### Results for point defects in crystals that contain niobium: substitution energy and change in volume per atom

We calculated substitution energy and change in volume per atom for 15 point defects in crystals that contain niobium with PET-OMat-S. UPET was used for all runs. The results are listed below.

| crystal | crystal structure | defect | substitution energy (eV) | change in volume (%) |
|---|---|---|---|---|
| NbCu3Se4 | P-43m | Mo-doped, cell of 32 atoms | 1.43 | −1.2 |
| NbGa2SbO8 | Cm | Si-doped, cell of 48 atoms | −1.76 | −1.1 |
| NbRu2Mo | P4/mmm | V-doped, cell of 32 atoms | −0.07 | −0.9 |
| Ba3SrNb2O9 | P-3m1 | K-doped, cell of 30 atoms | 3.82 | −0.9 |
| TiNb3Al2C2 | P3m1 | N-doped, cell of 32 atoms | −1.46 | −0.5 |
| TaNbMoP3 | R3 | S-doped, cell of 24 atoms | 0.05 | −0.2 |
| TiNbAl6 | C2/m | Ge-doped, cell of 24 atoms | 0.30 | −0.1 |
| TiNb2Mo3 | P4/mmm | Ta-doped, cell of 24 atoms | −0.17 | 0.0 |
| Nb4AsP3 | Cc | Ge-doped, cell of 32 atoms | 1.57 | 0.7 |
| Ti7Nb3Si6 | P-62m | Sc-doped, cell of 32 atoms | 0.05 | 1.0 |
| NbSiAs | P4/nmm | Zr-doped, cell of 24 atoms | −0.41 | 1.3 |
| ScNbB4 | Pmmm | S-doped, cell of 24 atoms | 3.13 | 3.2 |
| NbB | Cmcm | Ga-doped, cell of 28 atoms | 2.49 | 3.3 |
| HfNbCN | R3m | Bi-doped, cell of 28 atoms | 5.81 | 3.5 |
| NaLiNb2O6 | R3 | Ba-doped, cell of 40 atoms | −1.18 | 5.6 |

Ba-doped NaLiNb2O6 has the largest change in volume per atom in the table, at 5.6 %. Mo-doped NbCu3Se4 has the smallest, at −1.2 %. We find no clear trend of the change in volume per atom with the substitution energy in this set.